Table of maximum atomic spin moments for crystals that contain oxygen

Calculations with BLYP in VASP gave maximum atomic spin moments for 9 crystals that contain oxygen. The table collects the results. The crystal structures had been relaxed beforehand with PBEsol. The mean atomic mass is taken from the formula, not from the calculations.

```
crystal	max. spin moment of an atom (μB)	mean atomic mass (u)
MnSeO4 (Cmcm)	4.4	32.98
MnBO3 (R-3)	4.1	22.75
FeBO3 (R-3c)	3.8	22.93
Sr2CrGeO6 (P-3m1)	1.9	39.59
ZrHfMo2O8 (Pmmm)	1.8	49.13
FeSeO4 (Cmcm)	1.6	33.14
SrCaRu2O6 (I-42m)	1.2	42.58
CuSeO4 (Cmcm)	0.6	34.42
ZrRu2PbO6 (P4/mmm)	0.5	59.66
```

The mean atomic mass and the maximum atomic spin moment tend to move in opposite directions in this table. Compare ZrHfMo2O8 with CuSeO4. The mean atomic mass of ZrHfMo2O8 is higher: 49.13 u against 34.42 u. The maximum atomic spin moment of ZrHfMo2O8 is larger: 1.8 μB against 0.6 μB. Of the crystals in the table, MnSeO4 has the largest maximum atomic spin moment, at 4.4 μB. The smallest maximum atomic spin moment belongs to ZrRu2PbO6, at 0.5 μB.